Calculated volume per atom, formation energy and density for crystals of space group I4/mmm that contain copper

Here we compare 10 crystals of space group I4/mmm that contain copper. We calculate their volume per atom, formation energy and density with r2SCAN, using VASP 6.6.1. The formula gives the mean atomic mass directly, independent of the calculations.

```
crystal,mean atomic mass (u),volume per atom (Å³),formation energy (eV/atom),density (g/cm³)
Al4Cu,34,14.8,-0.07,3.856
Sr2CuCl2O2,49,17.7,-2.38,4.577
Cu2PbS2,80,17.9,-0.35,7.390
Mg2CuCl2O2,31,15.5,-1.64,3.296
LuAl8Cu4,50,14.8,-0.32,5.581
CeCu2Si2,65,16.1,-0.59,6.663
Ba2CuCl2O2,63,20.0,-2.36,5.243
Ca2CuCl2O2,35,16.1,-2.34,3.644
VCu8,62,12.0,0.09,8.626
Cu3Pb,99,15.1,0.26,10.914
```

On the whole, the crystals with the higher density also have the higher mean atomic mass. VCu8 and CeCu2Si2 break the tendency. The density is higher for VCu8 (8.626 g/cm³, against 6.663 g/cm³), while the mean atomic mass is lower for VCu8 (62 u, against 65 u). CeCu2Si2 has heavier atoms, yet it is the less dense of the two. The reason is that its atoms take up more room, 16.1 Å³ against 12.0 Å³ for VCu8. Density is the mean atomic mass divided by the volume per atom, so the extra volume outweighs the extra mass. Going down the group in Mg2CuCl2O2 3.296 g/cm³, Ca2CuCl2O2 3.644 g/cm³, Sr2CuCl2O2 4.577 g/cm³, Ba2CuCl2O2 5.243 g/cm³, the density increases every time.